For 13 crystals of space group P4/mmm, the table gives the minimum direct gaps as calculated with PBEsol in CP2K. We take the structures from an earlier relaxation with r2SCAN. The formula gives the mean atomic mass, so no calculation enters it.

```
crystal     minimum direct gap (eV)  mean atomic mass (u)
Ca2ScTaO6                      2.02                 40.21
ZrHfSn2O6                      1.70                 60.31
BaSrHfTiO6                     2.06                 54.73
BaSrZrHfO6                     3.58                 59.07
Sr2ScTaO6                      1.51                 49.71
Sr2ZrHfO6                      3.72                 54.09
Li2TiWO6                       0.94                 34.16
CsSnIBrCl                      0.17                 98.77
Ba2ScTaO6                      1.28                 59.66
Mg2ScTaO6                      1.64                 37.05
SrHfAl2O6                      2.77                 41.61
BaSr2Sn3O9                     1.54                 54.18
Ba3Hf2TiO9                     2.03                 64.06
```

The mean atomic mass does not follow the minimum direct gap in any clear way here.